**Computed values: maximum atomic spin moment and maximum gap near the Fermi level of point defects in crystals that contain arsenic**

In this example, VASP and r2SCAN+D3(BJ) were used to calculate the maximum atomic spin moment and maximum gap near the Fermi level for 8 point defects in crystals that contain arsenic, and the results are collected in the table below. The structures used here were relaxed beforehand with a different method, r2SCAN.

| crystal | crystal structure | defect | max. spin moment of an atom (μB) | max. gap near the Fermi level (eV) |
|---|---|---|---|---|
| Rb2Al2As2O7 | Imm2 | 7.14% N | 0.564 | 2.2 |
| Ag3AsS3 | R3c | 25% Si | 0.239 | 0.6 |
| MgSiAs2O8 | Amm2 | H interstitial, cell of 25 atoms | 0.225 | 0.9 |
| B12AsP | R3m | B vacancy (site 3 of 4), cell of 55 atoms | 0.156 | 0.7 |
| BeSiAs2 | I-42d | As vacancy, cell of 31 atoms | 0.136 | 0.3 |
| K2SnAs2 | Ibam | Bi-doped, cell of 30 atoms | 0.105 | 0.6 |
| Al4As3P | P-43m | Pb-doped, cell of 32 atoms | 0.101 | 1.0 |
| Ca3AsCl3 | Pm-3m | Cl vacancy, cell of 27 atoms | 0.068 | 1.2 |

Next, look at maximum atomic spin moment against maximum gap near the Fermi level. Here the values do not follow any clear pattern. Among these crystals, Rb2Al2As2O7 with 7.14% N has the largest maximum gap near the Fermi level (2.2 eV). The smallest value, 0.3 eV, is found for the As vacancy in BeSiAs2.